This table covers 14 crystals of space group Pm that contain phosphorus. The columns give bulk modulus, density and Young's modulus, calculated with PET-OMat-S using UPET.

```
crystal         bulk modulus (GPa)  density (g/cm³)  Young's modulus (GPa)
Si5GeP2N6                    146.1              3.2                  180.3
Sc3B5AsP7                     57.4              3.2                   98.3
Al6Sb2As3P                    61.5              3.6                   87.6
Al5GaAs5P                     68.5              3.7                  101.3
Al2Ga2PN3                    134.1              4.2                  205.1
Al3Ga2In3As6P2                60.5              4.5                   86.8
AlGa5As5P                     63.5              4.6                   99.4
In3AsP2                       53.9              4.8                   74.5
Ga5InSb3P3                    54.0              4.9                   83.8
In3SbP2                       47.5              4.9                   66.4
MnNiB2P2                     153.3              5.1                  216.5
Ca3AgAu2Sb2P                  55.9              7.1                   61.6
FeMoPbP                       89.5              9.7                  113.4
Ru3W3P2                      236.5             13.1                  239.1
```

Crystals with a higher bulk modulus mostly have a higher Young's modulus as well. The tendency does not hold for Ca3AgAu2Sb2P and In3AsP2. Ca3AgAu2Sb2P has a higher bulk modulus (55.9 GPa vs. 53.9 GPa). Its Young's modulus is nonetheless lower (61.6 GPa vs. 74.5 GPa). Ru3W3P2 has the highest Young's modulus in the table, at 239.1 GPa. Ca3AgAu2Sb2P has the lowest, at 61.6 GPa.